I ran SevenNet-0 calculations in SevenNet for 17 crystals that contain niobium, and the table gives their volume per atom and density. I did not calculate the mean atomic mass. It comes directly from the chemical formula.

<table>
<tr><th>crystal</th><th>volume per atom (Å³)</th><th>mean atomic mass (u)</th><th>density (g/cm³)</th></tr>
<tr><td>ZrTi2NbO8 (P-1)</td><td>11.788</td><td>33.99</td><td>4.79</td></tr>
<tr><td>KNaNb2O6 (P4/mmm)</td><td>13.121</td><td>34.39</td><td>4.35</td></tr>
<tr><td>NbRuO4 (P2_1/c)</td><td>10.600</td><td>43.00</td><td>6.74</td></tr>
<tr><td>LaYNb2O8 (C2)</td><td>13.570</td><td>45.13</td><td>5.52</td></tr>
<tr><td>LiNb2InN4 (I-4m2)</td><td>11.025</td><td>45.45</td><td>6.85</td></tr>
<tr><td>SrNbO3 (cubic perovskite)</td><td>13.671</td><td>45.70</td><td>5.55</td></tr>
<tr><td>BaCaNb2O6 (Amm2)</td><td>13.878</td><td>45.92</td><td>5.49</td></tr>
<tr><td>TiNbSn2O6 (P4/mmm)</td><td>13.106</td><td>47.42</td><td>6.01</td></tr>
<tr><td>BaSrNb2O6 (P4/mmm)</td><td>14.006</td><td>50.68</td><td>6.01</td></tr>
<tr><td>Sr2TiNbS6 (P4/mmm)</td><td>21.899</td><td>50.84</td><td>3.85</td></tr>
<tr><td>ZrNbN2 (P4/mmm)</td><td>11.780</td><td>53.04</td><td>7.48</td></tr>
<tr><td>Nb2Mo2CN3 (P2/m)</td><td>10.761</td><td>53.97</td><td>8.33</td></tr>
<tr><td>TiNbAl5Cu2Rh5 (P4mm)</td><td>13.979</td><td>65.52</td><td>7.78</td></tr>
<tr><td>NbCo2 (cubic Laves)</td><td>12.823</td><td>70.26</td><td>9.10</td></tr>
<tr><td>TaNb2Co8Mo (P3m1)</td><td>12.604</td><td>77.85</td><td>10.26</td></tr>
<tr><td>Nb2Mo3 (C2/m)</td><td>16.832</td><td>94.73</td><td>9.35</td></tr>
<tr><td>Nb6PdPt (P4/mmm)</td><td>17.531</td><td>107.37</td><td>10.17</td></tr>
</table>

The density is highest for TaNb2Co8Mo (10.26 g/cm³) and lowest for Sr2TiNbS6 (3.85 g/cm³). The mean atomic mass and the density tend to move together in this set: crystals with a higher mean atomic mass usually have a higher density.

An exception to this is Sr2TiNbS6. Its mean atomic mass (50.84 u) is higher than that of NbRuO4 (43.00 u), yet its density (3.85 g/cm³) is lower than the 6.74 g/cm³ of NbRuO4. The volume per atom of Sr2TiNbS6 is 21.899 Å³, while that of NbRuO4 is 10.600 Å³. This difference is why Sr2TiNbS6 is less dense despite its heavier atoms. The mean density is 9.31 g/cm³ for the 3 crystals that contain molybdenum and 6.41 g/cm³ for all other crystals in the table.